We calculated the band gaps of 8 crystals of space group Pmm2 with AM05 in Quantum ESPRESSO. The results are collected in the table. The structures used here had been relaxed with PBEsol in a previous step. The mean atomic mass is not a calculated result but follows directly from the formula.

```
crystal    band gap (eV)  mean atomic mass (u)
ZrHf2SnO8          2.553                 57.91
ZrHf2SiO8          1.740                 50.36
ZrHf2GeO8          1.078                 54.07
WMoO6              0.194                 46.97
TaNb2GeO8          0.000                 47.28
CdSn3TeS3          0.000                 86.54
Zr2HfNbS8          0.000                 59.19
MnCoNi2            0.000                 57.81
```

The band gap neither rises nor falls consistently down the group in the series ZrHf2SiO8 1.740 eV, ZrHf2GeO8 1.078 eV, ZrHf2SnO8 2.553 eV. For these crystals, the band gap and the mean atomic mass appear unrelated. The 4 crystals that contain zirconium have a mean band gap of 1.343 eV. For the others, the mean is 0.049 eV. These calculations do not show whether all of these crystals can be made, and some exist only on paper.